# Mean nearest-neighbour distance, formation energy and density of crystals of space group C2/m

The table gives calculated values of the mean nearest-neighbour distance, formation energy and density for 9 crystals of space group C2/m. The calculations were done in VASP 6.6.1 with optB88-vdW.

| crystal | mean nearest-neighbour distance (Å) | formation energy (eV/atom) | density (g/cm³) |
|---|---|---|---|
| MgP2O6 | 1.588 | -2.369 | 3.0 |
| Al3Cu | 2.676 | -0.059 | 3.9 |
| MgAs2O6 | 1.753 | -1.633 | 4.0 |
| MgSb2O6 | 1.957 | -1.812 | 5.3 |
| Sn4TeSeS2 | 2.967 | -0.490 | 5.6 |
| MgBi2O6 | 2.044 | -1.322 | 7.1 |
| Ti2Co3PtIr2 | 2.636 | -0.527 | 13.3 |
| TaNbW2 | 2.801 | -0.056 | 15.7 |
| W7Mo | 2.747 | -0.003 | 17.9 |

On the whole, the formation energy tends to be higher where the mean nearest-neighbour distance is larger. An exception is Sn4TeSeS2: its mean nearest-neighbour distance is larger than that of W7Mo (2.967 Å against 2.747 Å), yet its formation energy is lower (-0.490 eV/atom against -0.003 eV/atom).